# Effective electron mass and minimum direct gap of crystals of space group R3m

Below are the effective electron mass and minimum direct gap of 13 crystals of space group R3m. None of these numbers are measured. They come from LDA calculations done in SIESTA 5.4.2. The atomic positions and cell shapes were taken from a prior PBE+D3(BJ) relaxation. The mean atomic mass in the table is not a calculated result. It follows directly from the formula. Calculations of this kind do not tell us whether all of these crystals can actually be made, and some of them exist only on paper.

\begin{tabular}{lrrr}
\hline
crystal & electron mass (mₑ) & minimum direct gap (eV) & mean atomic mass (u) \\
\hline
TaNbMo2O11 & 0.647 & 2.208 & 42.8 \\
WSeS & 0.491 & 1.831 & 98.3 \\
ZrHfI2N2 & 0.950 & 1.779 & 91.9 \\
MoSeS & 0.592 & 1.655 & 69.0 \\
WMoS4 & 0.584 & 1.606 & 68.0 \\
CaMg2HgO4 & 0.346 & 1.526 & 44.2 \\
MoTeSe & 0.533 & 1.387 & 100.8 \\
LiInPI & 0.401 & 0.875 & 69.9 \\
GaInS2 & 0.136 & 0.791 & 62.2 \\
ScSbTeSe2 & 0.577 & 0.680 & 90.5 \\
SnPbP2 & 0.365 & 0.607 & 97.0 \\
GaIn3Se2S2 & 0.085 & 0.426 & 79.5 \\
InBi3Se3S3 & 0.171 & 0.407 & 107.5 \\
\hline
\end{tabular}

Looking at the effective electron mass, the range runs from 0.085 mₑ for GaIn3Se2S2 up to 0.950 mₑ for ZrHfI2N2. On the whole, the minimum direct gap rises along with the effective electron mass: where the effective electron mass is larger, the minimum direct gap is usually larger too. An example that does not fit is ScSbTeSe2 against CaMg2HgO4: 0.577 mₑ against 0.346 mₑ in effective electron mass, but 0.680 eV against 1.526 eV in minimum direct gap, so the minimum direct gap of ScSbTeSe2 is smaller.